### Net spin moments per atom of crystals of space group P-6m2 that contain sulfur: calculated values

Using the unnamed code with HSE06, I calculated the net spin moments per atom of 6 crystals of space group P-6m2 that contain sulfur, and these are the values. The calculations start from structures previously relaxed with PBE+D3(BJ). Unlike the other columns, the mean atomic mass follows directly from the formula.

| crystal | mean atomic mass (u) | net moment per atom (μB) |
|---|---|---|
| V2WMoS8 | 53.18 | 0.17 |
| VMoS4 | 45.86 | 0.17 |
| TiTeS | 69.18 | 0.12 |
| ReMoSe2S2 | 84.04 | 0.14 |
| VWS4 | 60.50 | 0.17 |
| VReMo2S8 | 57.13 | 0.16 |

As a tendency, the crystals whose mean atomic mass is higher have a smaller net spin moment per atom. Compared with TiTeS, ReMoSe2S2 has a higher mean atomic mass (84.04 u against 69.18 u) and still a net spin moment per atom that is larger (0.14 μB against 0.12 μB).